Below you will find maximum shift of a host atom and outward shift of the neighbours of 10 point defects in crystals that contain oxygen. The numbers come from CHGNet 0.3.0 calculations run in the chgnet package.

| crystal | crystal structure | defect | max. shift of a host atom (Å) | mean outward shift of neighbours (Å) |
|---|---|---|---|---|
| MnAl2O4 | spinel | Al vacancy, cell of 27 atoms | 0.335 | 0.26 |
| AlGaIn2O6 | R3 | Ga vacancy, cell of 39 atoms | 0.232 | 0.15 |
| Mg3ZnO4 | C2/m | Zn vacancy, cell of 31 atoms | 0.144 | 0.11 |
| SnO2 | P4_2/mnm | O vacancy, cell of 23 atoms | 0.115 | 0.09 |
| Cu2PtWO6 | R-3 | Cu vacancy, cell of 39 atoms | 0.113 | 0.10 |
| Lu2TaNbO8 | P2 | Nb-on-Lu antisite (site 2 of 2), cell of 24 atoms | 0.097 | -0.06 |
| YWO4 | Cmmm | W-on-Y antisite, cell of 24 atoms | 0.193 | -0.15 |
| HfTiO4 | I-4m2 | Ti vacancy, cell of 29 atoms | 0.386 | 0.19 |
| ScFe2BiO6 | R3 | Bi vacancy, cell of 39 atoms | 0.231 | 0.09 |
| NaAlSi2O6 | C2/c | Na vacancy, cell of 39 atoms | 0.114 | 0.04 |

Sorting by maximum shift of a host atom mostly sorts by outward shift of the neighbours as well: crystals with a larger maximum shift of a host atom generally show a larger outward shift of the neighbours. Compare the W-on-Y antisite in YWO4 with the Cu vacancy in Cu2PtWO6: the W-on-Y antisite in YWO4 has the larger maximum shift of a host atom, 0.193 Å against 0.113 Å, and still its outward shift of the neighbours is smaller, -0.15 Å against 0.10 Å. The Bi vacancy in ScFe2BiO6 and the Zn vacancy in Mg3ZnO4 do not follow the trend either. The maximum shift of a host atom of the Bi vacancy in ScFe2BiO6 is larger (0.231 Å versus 0.144 Å), while its outward shift of the neighbours is smaller (0.09 Å versus 0.11 Å for the Zn vacancy in Mg3ZnO4). For outward shift of the neighbours, the range runs from -0.15 Å for the W-on-Y antisite in YWO4 up to 0.26 Å for the Al vacancy in MnAl2O4.